We ran PET-OMat-S calculations in UPET 0.3.1 for 11 point defects in crystals that contain aluminium and report their distance to the site's neighbours and change in volume per atom in the following table.

| crystal | crystal structure | defect | mean distance to neighbours (Å) | change in volume (%) |
|---|---|---|---|---|
| ZnAl2 | P-3m1 | 25% Ga, −3% biaxial strain in the (0001) plane | 2.868 | 1.8 |
| Al8P3N5 | P3m1 | 12.5% Pb | 2.606 | 12.7 |
| Al3GaPN3 | P3m1 | 16.7% Zn | 1.966 | 1.5 |
| AlAgS2 | I-42d | O-doped, cell of 32 atoms | 2.528 | −1.0 |
| AlGa2N3 | Cmc2_1 | 16.7% O | 2.036 | 3.7 |
| AlN | rock salt | Sn-doped, cell of 32 atoms | 2.130 | 2.4 |
| Al4C3 | R-3m | As-doped, cell of 63 atoms | 1.870 | 1.0 |
| Al2Ga3InN6 | P-4m2 | Pb-doped, cell of 48 atoms | 2.192 | 0.7 |
| Al5GaN6 | P3m1 | O-doped, cell of 48 atoms | 1.980 | −0.2 |
| KAlSiO4 | P6_3 | Sb-doped, cell of 42 atoms | 1.967 | 3.2 |
| Zn2Al3Ni5 | P4/mmm | 20% Fe | 2.591 | 1.3 |

Sorting by the distance to the site's neighbours does not put the change in volume per atom in any recognisable order here. Although the distance to the site's neighbours of Al8P3N5 with 12.5% Pb (2.606 Å) is close to that of Zn2Al3Ni5 with 20% Fe (2.591 Å), their change in volume per atom differs clearly, 12.7 % for Al8P3N5 with 12.5% Pb and 1.3 % for Zn2Al3Ni5 with 20% Fe. The largest change in volume per atom belongs to Al8P3N5 with 12.5% Pb, at 12.7 %. The smallest belongs to O-doped AlAgS2, at −1.0 %.